The table lists volume per atom, formation energy and net spin moment per atom for 13 crystals of space group I4_1/amd, calculated with PBE in VASP 6.6.1.

```json
[
  {"crystal": "HfMn2P", "volume per atom (Å³)": 13.26, "formation energy (eV/atom)": -0.77, "net moment per atom (μB)": 0.000},
  {"crystal": "Ni2AgSn2", "volume per atom (Å³)": 18.64, "formation energy (eV/atom)": 0.20, "net moment per atom (μB)": 0.000},
  {"crystal": "NiPd2Sn2", "volume per atom (Å³)": 17.93, "formation energy (eV/atom)": -0.32, "net moment per atom (μB)": 0.000},
  {"crystal": "Na2CoPb2", "volume per atom (Å³)": 25.32, "formation energy (eV/atom)": 0.14, "net moment per atom (μB)": 0.000},
  {"crystal": "Mn2AlO4", "volume per atom (Å³)": 10.62, "formation energy (eV/atom)": -2.01, "net moment per atom (μB)": 0.000},
  {"crystal": "NbCo2P", "volume per atom (Å³)": 12.49, "formation energy (eV/atom)": -0.58, "net moment per atom (μB)": 0.001},
  {"crystal": "Y3MnCo2", "volume per atom (Å³)": 19.62, "formation energy (eV/atom)": -0.05, "net moment per atom (μB)": 0.002},
  {"crystal": "TiCoCuSb", "volume per atom (Å³)": 15.82, "formation energy (eV/atom)": -0.12, "net moment per atom (μB)": 0.265},
  {"crystal": "Cu2SiO4", "volume per atom (Å³)": 11.55, "formation energy (eV/atom)": -1.42, "net moment per atom (μB)": 0.274},
  {"crystal": "MnCuPdGe", "volume per atom (Å³)": 14.40, "formation energy (eV/atom)": -0.13, "net moment per atom (μB)": 0.712},
  {"crystal": "CaMn9Si2", "volume per atom (Å³)": 12.65, "formation energy (eV/atom)": -0.06, "net moment per atom (μB)": 0.719},
  {"crystal": "YCo9Si2", "volume per atom (Å³)": 12.15, "formation energy (eV/atom)": -0.32, "net moment per atom (μB)": 0.777},
  {"crystal": "YFe8CoGe2", "volume per atom (Å³)": 13.39, "formation energy (eV/atom)": -0.12, "net moment per atom (μB)": 1.496}
]
```

No crystal in the table exceeds Ni2AgSn2 in formation energy (0.20 eV/atom), and none falls below Mn2AlO4 (−2.01 eV/atom). A larger volume per atom generally goes with a higher formation energy here, though not in every case. The tendency fails for NiPd2Sn2 compared with CaMn9Si2. Its volume per atom is larger (17.93 Å³ against 12.65 Å³), but its formation energy is lower (−0.32 eV/atom against −0.06 eV/atom). Volumes from PBE are usually slightly larger than measured ones, which makes the densities slightly too low.